We calculated the formation energy, volume per atom and density of 10 crystals that contain arsenic with PBEsol as implemented in VASP 6.6.1, and the table that follows reports the values obtained.

| crystal | structure | formation energy (eV/atom) | volume per atom (Å³) | density (g/cm³) |
|---|---|---|---|---|
| Y2VAsO8 | I-4m2 | −2.80 | 13.125 | 4.6 |
| BaPtAs | P2_13 | −0.98 | 25.268 | 8.9 |
| Al4As2PN | P-42m | −0.53 | 18.392 | 3.4 |
| Al4GaIn3As2P6 | Pm | −0.36 | 22.791 | 3.9 |
| Li2CuAs | Heusler | −0.32 | 13.026 | 4.9 |
| Al3In3As2N4 | P3m1 | −0.28 | 16.708 | 5.2 |
| In4SbAs3 | Cm | −0.15 | 29.786 | 5.6 |
| Ga2InBiAs2 | P3m1 | −0.12 | 27.424 | 6.2 |
| GaIn4Sb3As2 | R3m | −0.11 | 30.857 | 5.6 |
| In3Sb2As | I-4m2 | −0.10 | 32.458 | 5.7 |

At the upper end of the formation energy values stands In3Sb2As with −0.10 eV/atom, and at the lower end stands Y2VAsO8 with −2.80 eV/atom. Crystals with a larger volume per atom tend to have a higher formation energy as well, although the trend is not strict. Not all crystals follow the trend, as BaPtAs and Li2CuAs show. The volume per atom is larger for BaPtAs (25.268 Å³ versus 13.026 Å³), but the formation energy of BaPtAs, −0.98 eV/atom, is lower than that of Li2CuAs, −0.32 eV/atom. The same kind of deviation also occurs for Al4GaIn3As2P6 relative to Al3In3As2N4, where a larger volume per atom (22.791 Å³ versus 16.708 Å³) is accompanied by a formation energy that is lower (−0.36 eV/atom versus −0.28 eV/atom).